# Minimum direct gap and effective electron mass for a set of crystals of space group I4_1/amd

Using r2SCAN as implemented in VASP, the minimum direct gap and effective electron mass of 8 crystals of space group I4_1/amd were calculated. The results are shown below. Before these calculations, the structures were relaxed with PBEsol. The mean atomic mass is taken from the formula of each crystal, not from the calculations.

```
crystal,minimum direct gap (eV),electron mass (mₑ),mean atomic mass (u)
InPO4,3.94,0.356,34.96
SnSiO4,3.05,0.293,35.13
LuNbO4,4.47,1.019,55.31
LuVO4,3.26,1.166,48.32
LuPO4,6.81,0.467,44.99
SiGeO4,2.86,0.294,27.45
LuAsO4,4.37,0.424,52.31
BSbO4,2.19,0.285,32.76
```

- The minimum direct gap is largest for LuPO4 and smallest for BSbO4, with values of 6.81 eV and 2.19 eV.
- As a rule, though with some exceptions, the crystals with the larger minimum direct gaps also have the higher mean atomic masses.
- For LuPO4 (minimum direct gap 6.81 eV, mean atomic mass 44.99 u) and LuAsO4 (minimum direct gap 4.37 eV, mean atomic mass 52.31 u), the tendency fails: the larger minimum direct gap belongs to LuPO4, yet its mean atomic mass is lower.
- Among the 4 crystals that contain lutetium, the minimum direct gap averages 4.73 eV, while the others average 3.01 eV.